Data for crystals that contain silicon: density, maximum zone-centre phonon frequency without LO shift, volume per atom and formation energy

Listed below are the density, maximum zone-centre phonon frequency without LO shift, volume per atom and formation energy of 12 crystals that contain silicon. All values were obtained from calculations with PET-OMat-S in UPET.

\begin{tabular}{lrrrrr}
\hline
crystal & structure & density (g/cm³) & max. phonon at Γ, no LO shift (cm⁻¹) & volume per atom (Å³) & formation energy (eV/atom) \\
\hline
FeCoSiGe & P4mm & 7.8 & 363.4 & 11.540 & -0.2149 \\
Co2PdPtSi4 & Pm & 8.2 & 407.1 & 13.479 & -0.5766 \\
Ni5Ir3Si6Ge2 & Pm & 9.1 & 436.0 & 13.574 & -0.4820 \\
Si5Ge4C5 & Cm & 4.2 & 827.9 & 13.846 & 0.4561 \\
EuSiN2 & P3m1 & 6.1 & 979.4 & 14.183 & -0.6709 \\
NiIrSiGe & Pm & 10.2 & 412.0 & 14.289 & -0.4425 \\
NiWSi4 & C2/m & 6.8 & 398.5 & 14.387 & -0.1581 \\
V4Ni4Si3Sn & P-43m & 6.1 & 359.9 & 14.453 & -0.2598 \\
PdSi2 & P6\_3/mmc & 5.8 & 230.2 & 15.436 & 0.1278 \\
ZrHfSiGe & Pmm2 & 8.3 & 332.2 & 18.601 & -0.5247 \\
ZrSi2Ge3 & P3m1 & 4.2 & 359.6 & 24.107 & 0.1833 \\
SiSn & P3m1 & 4.4 & 336.1 & 27.790 & 0.1659 \\
\hline
\end{tabular}

- Averaged over the 4 crystals that contain nickel, the density is 8.0 g/cm³, and averaged over the others, 6.1 g/cm³.
- For most entries, a higher formation energy is accompanied by a lower density.
- This does not hold for NiIrSiGe and EuSiN2. The formation energy of NiIrSiGe is higher (-0.4425 eV/atom against -0.6709 eV/atom), but its density is higher (10.2 g/cm³ against 6.1 g/cm³).